The following table holds calculated values of the electron affinity, minimum direct gap and mean nearest-neighbour distance for 13 films that contain tellurium. The calculations were done with PBEsol in Quantum ESPRESSO 7.5.

| crystal | crystal structure | film | electron affinity (eV) | minimum direct gap (eV) | mean nearest-neighbour distance (Å) |
|---|---|---|---|---|---|
| Cs2Te(001) | Pnma | 5.7 Å | 0.9 | 1.559 | 3.60 |
| PbTe(001) | rock salt | 9.7 Å | 3.8 | 0.767 | 3.14 |
| Pb2TeSe(010) | Pmc2_1 | 7.5 Å | 2.9 | 1.278 | 2.90 |
| GePb4Te4Se(11-20) | R3m | 6.6 Å | 4.2 | 0.533 | 2.84 |
| Sc2GeTe4(100) | I-4m2 | 14.6 Å | 4.4 | 0.547 | 2.80 |
| CdTe(10-10) | wurtzite | 15.8 Å | 4.2 | 1.100 | 2.78 |
| HgCdTe2(11-20) | P3m1 | 4.6 Å | 3.5 | 1.897 | 2.74 |
| Ge2Sb2Te5(010) | Cm | 6.0 Å | 3.9 | 0.527 | 2.74 |
| InAuTe2(11-20) | R3m | 9.1 Å | 4.3 | 0.771 | 2.72 |
| Cd5Te4Se(100) | I-4m2 | 4.5 Å | 3.7 | 1.718 | 2.70 |
| Cd3Te2Se(010) | Imm2 | 13.5 Å | 4.3 | 1.062 | 2.68 |
| MgZnTe2(11-20) | R3m | 11.0 Å | 3.5 | 1.919 | 2.65 |
| Hg3Te2S(11-20) | P3m1 | 6.7 Å | 4.4 | 0.728 | 2.64 |

The electron affinity and the minimum direct gap broadly run in opposite directions: the crystals with a larger electron affinity mostly have a smaller minimum direct gap. This does not hold for InAuTe2(11-20) and Ge2Sb2Te5(010). The electron affinity of InAuTe2(11-20) is larger (4.3 eV against 3.9 eV), but its minimum direct gap is larger, at 0.771 eV against 0.527 eV.